# Crystals that contain oxygen compared by minimum direct gap and effective hole mass

The table lists the minimum direct gap and effective hole mass of 6 crystals that contain oxygen, calculated with r2SCAN+rVV10 in VASP 6.6.1. The crystal structures had been relaxed with PBE+D3(BJ) before these calculations. Unlike the other columns, the mean atomic mass is not calculated but taken from the formula.

```
crystal	structure	minimum direct gap (eV)	hole mass (mₑ)	mean atomic mass (u)
Mg4H2O5	P-3m1	5.16	1.11	16.29
ZnSnO2	Imma	2.05	0.81	54.02
ZnSnO2	P2_1/m	1.57	1.29	54.02
WMoO4	Cm	1.53	0.49	57.30
MgSn5O6	Cm	1.45	0.82	59.49
CdSn5O6	Cm	1.50	0.97	66.83
```

- Crystals with a higher mean atomic mass mostly have a smaller minimum direct gap.
- CdSn5O6 has a higher mean atomic mass than MgSn5O6 (66.83 u against 59.49 u), but its minimum direct gap is larger (1.50 eV against 1.45 eV).
- The minimum direct gap is largest for Mg4H2O5 (5.16 eV) and smallest for MgSn5O6 (1.45 eV).